## Crystals of space group Pm that contain germanium: calculated formation energy, density and mean nearest-neighbour distance

The following table summarises calculated formation energy, density and mean nearest-neighbour distance for 20 crystals of space group Pm that contain germanium, obtained with SevenNet-l3i5 in SevenNet. The mean atomic mass given in the table is not a calculated result but follows directly from the chemical formula. These calculations do not settle whether every crystal listed can be made, and some of them have so far existed only on paper.

| crystal | formation energy (eV/atom) | density (g/cm³) | mean nearest-neighbour distance (Å) | mean atomic mass (u) |
|---|---|---|---|---|
| Si3GeC2N8 | -0.21 | 3.673 | 1.611 | 20.93 |
| Mg2Ge3Sn3O8 | -1.45 | 5.189 | 2.047 | 46.91 |
| Ni4Si3Ge | -0.46 | 6.499 | 2.303 | 48.96 |
| CoNi3Si3Ge | -0.46 | 6.564 | 2.299 | 48.99 |
| Ni3PdSi3Ge | -0.46 | 6.886 | 2.337 | 54.92 |
| Ti4Ni4SiGe3 | -0.75 | 6.728 | 2.435 | 56.02 |
| Si5Ge11 | 0.02 | 4.302 | 2.428 | 58.71 |
| Ni2Pd2Si3Ge | -0.46 | 7.197 | 2.357 | 60.89 |
| Ti4Ni4PtSiGe2 | -0.71 | 7.840 | 2.437 | 66.22 |
| Si3Ge3Sn2 | 0.08 | 4.450 | 2.466 | 67.45 |
| Pd4Si3Ge | -0.52 | 7.784 | 2.480 | 72.82 |
| Pd4SiGe3 | -0.48 | 8.546 | 2.505 | 83.96 |
| Ge11Sn5 | 0.04 | 5.272 | 2.558 | 87.03 |
| Ge3SnTe2SeS | -0.20 | 5.404 | 2.702 | 87.85 |
| NiPtSiGe | -0.51 | 10.170 | 2.386 | 88.62 |
| ZrNiPt2Ge4 | -0.52 | 10.207 | 2.502 | 103.82 |
| PdIr3Si3Ge | -0.58 | 11.651 | 2.441 | 105.00 |
| PdPt3Si3Ge | -0.61 | 11.190 | 2.452 | 106.07 |
| PdPt3Si2Ge2 | -0.59 | 11.467 | 2.497 | 111.64 |
| Pt4Si3Ge | -0.63 | 12.259 | 2.445 | 117.15 |

On the whole, the mean atomic mass follows the mean nearest-neighbour distance, with crystals of larger mean nearest-neighbour distance mostly showing a higher mean atomic mass. Comparing Ge11Sn5 with Pt4Si3Ge shows a departure from the tendency: Ge11Sn5 has the larger mean nearest-neighbour distance (2.558 Å versus 2.445 Å) but the lower mean atomic mass (87.03 u versus 117.15 u). Another such case concerns Si3Ge3Sn2 and NiPtSiGe. Of the two, Si3Ge3Sn2 has the larger mean nearest-neighbour distance, 2.466 Å as opposed to 2.386 Å. Even so, its mean atomic mass is lower, with 67.45 u for Si3Ge3Sn2 and 88.62 u for NiPtSiGe. The mean nearest-neighbour distance is not monotonic along Ni4Si3Ge 2.303 Å, Pd4Si3Ge 2.480 Å, Pt4Si3Ge 2.445 Å, even though one element is simply replaced by the next heavier member of its group.